Below are calculated values for 7 hydrogen interstitials. The table gives the density of states near the Fermi level, defect formation energy and maximum shift of a host atom, computed with PBEsol in Quantum ESPRESSO 7.5.

| crystal | crystal structure | defect | DOS within 0.4 eV of the Fermi level (states/eV per atom) | defect formation energy (eV) | max. shift of a host atom (Å) |
|---|---|---|---|---|---|
| TaNbN2 | P-6m2 | H interstitial, cell of 37 atoms | 0.2 | 1.017 | 0.06 |
| MnB2 | P6/mmm | H interstitial, cell of 25 atoms | 0.3 | 1.985 | 0.08 |
| MoN | P6_3/mmc | H interstitial, cell of 33 atoms | 0.4 | 1.688 | 0.08 |
| NbVCN | P3m1 | H interstitial, −1.5% biaxial strain in the (0001) plane, cell of 37 atoms | 0.4 | 1.104 | 0.05 |
| W | bcc | H interstitial, cell of 33 atoms | 0.5 | 0.776 | 0.07 |
| AuPd | R-3m | H interstitial, cell of 33 atoms | 0.6 | -0.260 | 0.08 |
| K | fcc | H interstitial, cell of 28 atoms | 0.7 | -0.034 | 0.28 |

The defect formation energy and the density of states near the Fermi level tend to move in opposite directions. A higher defect formation energy usually comes with a lower density of states near the Fermi level. The H interstitial in MoN and the H interstitial in TaNbN2 break the tendency. With 1.688 eV, the H interstitial in MoN has a higher defect formation energy than the H interstitial in TaNbN2, which has 1.017 eV. Yet the density of states near the Fermi level of the H interstitial in MoN, 0.4 states/eV per atom, is higher than that of the H interstitial in TaNbN2, 0.2 states/eV per atom. The defect formation energy is highest for the H interstitial in MnB2 (1.985 eV) and lowest for the H interstitial in AuPd (-0.260 eV).